### Crystals that contain calcium: density of states near the Fermi level, volume per atom and formation energy

CP2K calculations with PBE+D3(BJ) gave the density of states near the Fermi level, volume per atom and formation energy of the 13 crystals that contain calcium in the table. Unlike the other columns, the mean atomic mass is fixed by the formula alone.

| crystal | structure | DOS within 0.2 eV of the Fermi level (states/eV per atom) | volume per atom (Å³) | mean atomic mass (u) | formation energy (eV/atom) |
|---|---|---|---|---|---|
| Ba3Ca2Bi3 | P-4m2 | 0.63 | 39.735 | 140 | -0.641 |
| CaCdSb | P-62m | 0.51 | 27.090 | 91 | -0.560 |
| CaCdSn | P-62m | 0.14 | 26.149 | 90 | -0.543 |
| CaSn | Cmcm | 0.47 | 29.685 | 79 | -0.704 |
| CaCdGe | P-62m | 0.11 | 22.673 | 75 | -0.545 |
| CaAg | Cmcm | 0.57 | 26.013 | 74 | -0.283 |
| CaIn2Si2 | P4mm | 0.17 | 27.359 | 65 | 0.107 |
| BaCaO2 | R-3m | 0.34 | 25.579 | 52 | -2.115 |
| CaSi | rock salt | 1.89 | 26.827 | 34 | 0.211 |
| CaSi | Cmcm | 0.43 | 22.782 | 34 | -0.591 |
| CaSi | NiAs type | 0.34 | 24.048 | 34 | -0.073 |
| CaSi2 | P6/mmm | 0.52 | 19.469 | 32 | -0.324 |
| CaO3 | Pmm2 | 0.26 | 10.989 | 22 | -1.002 |

Crystals with a higher mean atomic mass tend to have a larger volume per atom. The tendency fails for CaCdGe compared with CaSi (rock salt). Its mean atomic mass is higher (75 u against 34 u), but its volume per atom is smaller (22.673 Å³ against 26.827 Å³). The largest volume per atom belongs to Ba3Ca2Bi3, at 39.735 Å³, and the smallest volume per atom to CaO3, at 10.989 Å³.